For 6 crystals that contain carbon, the volume per atom and width of the top valence band were calculated with PBE, using the unnamed code, and the results are collected in the following table.

| crystal | volume per atom (Å³) | top valence band width (eV) |
|---|---|---|
| SiC (P6_3mc) | 10.5 | 2.4 |
| Be2C (Fm-3m) | 6.8 | 5.9 |
| SiC (wurtzite) | 10.5 | 3.9 |
| SiC (Pm-3n) | 12.8 | 2.2 |
| K2PtC2 (P-3m1) | 24.6 | 1.4 |
| SiC (Pnma) | 12.0 | 2.1 |

The width of the top valence band is largest for Be2C, at 5.9 eV, and smallest for K2PtC2, at 1.4 eV. The volume per atom and the width of the top valence band tend to move in opposite directions: where the volume per atom is larger, the width of the top valence band is usually smaller. An exception is SiC (Pm-3n). Its volume per atom of 12.8 Å³ exceeds the 12.0 Å³ of SiC (Pnma), but its width of the top valence band, 2.2 eV, is larger than that of SiC (Pnma), 2.1 eV.